The following table gives the elastic constant C11 and minimum optical phonon frequency for 9 crystals of space group I4/mmm. These values come from PBE calculations carried out in CP2K.

<table>
<tr><th>crystal</th><th>C11 (GPa)</th><th>min. optical phonon at Γ (cm⁻¹)</th></tr>
<tr><td>Al2Co</td><td>170</td><td>235.5</td></tr>
<tr><td>CoPt2Si6</td><td>229</td><td>80.4</td></tr>
<tr><td>Al2Ru</td><td>286</td><td>248.5</td></tr>
<tr><td>TaW2</td><td>451</td><td>159.2</td></tr>
<tr><td>WAs2</td><td>130</td><td>106.3</td></tr>
<tr><td>Al2Fe</td><td>261</td><td>267.1</td></tr>
<tr><td>NbGe2</td><td>218</td><td>149.8</td></tr>
<tr><td>Bi2SeO2</td><td>148</td><td>13.5</td></tr>
<tr><td>Bi4As</td><td>39</td><td>-34.0</td></tr>
</table>

Values of the minimum optical phonon frequency lie between -34.0 cm⁻¹, for Bi4As, and 267.1 cm⁻¹, for Al2Fe. Where the minimum optical phonon frequency is higher, the elastic constant C11 is usually higher too. The trend does not hold for Al2Co and CoPt2Si6. Although the minimum optical phonon frequency of Al2Co is higher (235.5 cm⁻¹ compared with 80.4 cm⁻¹), its elastic constant C11 is lower, at 170 GPa against 229 GPa. For the 3 crystals that contain aluminium, the mean minimum optical phonon frequency is 250.4 cm⁻¹. The remaining crystals average 79.2 cm⁻¹.

Negative entries in the table denote imaginary phonon frequencies, which indicate that the structure is not stable in this form.